The following table gives calculated values for the minimum direct gap, volume per atom and Young's modulus of 8 crystals with the cubic perovskite structure. The calculations were carried out in VASP with revTPSS.

| crystal | minimum direct gap (eV) | volume per atom (Å³) | Young's modulus (GPa) |
|---|---|---|---|
| PbTiO3 | 1.65 | 12.32 | 263 |
| CsPbBr3 | 1.83 | 42.23 | 23 |
| BaTiO3 | 1.96 | 12.95 | 286 |
| SrTiO3 | 2.25 | 12.14 | 289 |
| PbZrO3 | 2.39 | 14.47 | 212 |
| CaTiO3 | 2.43 | 11.66 | 276 |
| HfPbO3 | 2.43 | 14.06 | 236 |
| CsCaBr3 | 5.07 | 37.68 | 29 |

Of the crystals in the table, SrTiO3 has the highest Young's modulus, 289 GPa, and CsPbBr3 has the lowest, 23 GPa. When we compare volume per atom and Young's modulus, we find that they tend to move in opposite directions: a larger volume per atom mostly goes with a lower Young's modulus. The trend does not hold for BaTiO3 and PbTiO3. Although the volume per atom of BaTiO3 is larger (12.95 Å³ compared with 12.32 Å³), its Young's modulus of 286 GPa is higher than the 263 GPa of PbTiO3. The series CaTiO3 276 GPa, SrTiO3 289 GPa, BaTiO3 286 GPa is instructive. Only one element changes, moving down a group of the periodic table, but the Young's modulus does not change in one direction throughout.